# Results for crystals that contain oxygen: band gap and density

For 10 crystals that contain oxygen, the band gap and density were calculated with PBE+D3, using Quantum ESPRESSO 7.5, and are collected in the table. Unlike the other columns, the mean atomic mass follows from the formula alone.

| crystal | structure | band gap (eV) | mean atomic mass (u) | density (g/cm³) |
|---|---|---|---|---|
| Li2O | antifluorite | 5.102 | 10.0 | 2.119 |
| CaCuO2 | P4/mmm | 0.000 | 33.9 | 4.814 |
| ZnSnO2 | P4mm | 1.489 | 54.0 | 5.296 |
| CdO | rock salt | 0.000 | 64.2 | 7.999 |
| GeO2 | P3_121 | 3.312 | 34.9 | 4.190 |
| CaCdC2O6 | R-3 | 3.451 | 27.3 | 3.720 |
| CaCO3 | R-3c | 5.078 | 20.0 | 2.666 |
| Na2ZnGeO4 | C222_1 | 2.671 | 31.0 | 3.768 |
| ZnPb3O4 | P4mm | 1.640 | 93.9 | 8.409 |
| GeO2 | fluorite | 0.000 | 34.9 | 6.241 |

Where the band gap is larger, the density is usually lower. An exception is seen for ZnPb3O4 and CaCuO2: ZnPb3O4 has the larger band gap of the two (1.640 eV against 0.000 eV), yet its density is higher (8.409 g/cm³ against 4.814 g/cm³).